**Crystals of space group I4/mmm and their calculated electron–phonon coupling constant, c-axis product of resistivity and mean free path and c-axis phonon-limited resistivity at 300 K**

For 10 crystals of space group I4/mmm, the electron–phonon coupling constant, c-axis product of resistivity and mean free path and c-axis phonon-limited resistivity at 300 K given here were obtained from PBEsol calculations carried out with the unnamed code.

\begin{tabular}{lrrr}
\hline
crystal & electron–phonon coupling λ & c-axis product of resistivity and mean free path (×10⁻¹⁶ Ω m²) & c-axis phonon-limited resistivity at 300 K (μΩ cm) \\
\hline
V3Pd2 & 0.4 & 17.9 & 35.9 \\
Hf2TiC3 & 0.2 & 28.6 & 18.5 \\
CaPd2Si2 & 0.4 & 11.7 & 15.5 \\
LaIr2Si2 & 0.4 & 11.1 & 13.2 \\
TaSi2 & 0.3 & 15.4 & 11.6 \\
YRu2Si2 & 0.3 & 9.3 & 10.8 \\
Ta3Mo2 & 0.5 & 9.1 & 10.2 \\
HfNi2Si2 & 0.3 & 7.1 & 8.4 \\
Cu3Si & 0.2 & 10.7 & 7.2 \\
Pt2Ge & 0.3 & 6.7 & 4.6 \\
\hline
\end{tabular}

The c-axis phonon-limited resistivity at 300 K ranges from 4.6 μΩ cm for Pt2Ge up to 35.9 μΩ cm for V3Pd2. In general, a higher c-axis phonon-limited resistivity at 300 K goes along with a larger c-axis product of resistivity and mean free path in this set. The tendency does not hold for every pair. Ta3Mo2 has the higher c-axis phonon-limited resistivity at 300 K (10.2 μΩ cm against 7.2 μΩ cm for Cu3Si), yet its c-axis product of resistivity and mean free path of 9.1 ×10⁻¹⁶ Ω m² is smaller than that of Cu3Si, at 10.7 ×10⁻¹⁶ Ω m².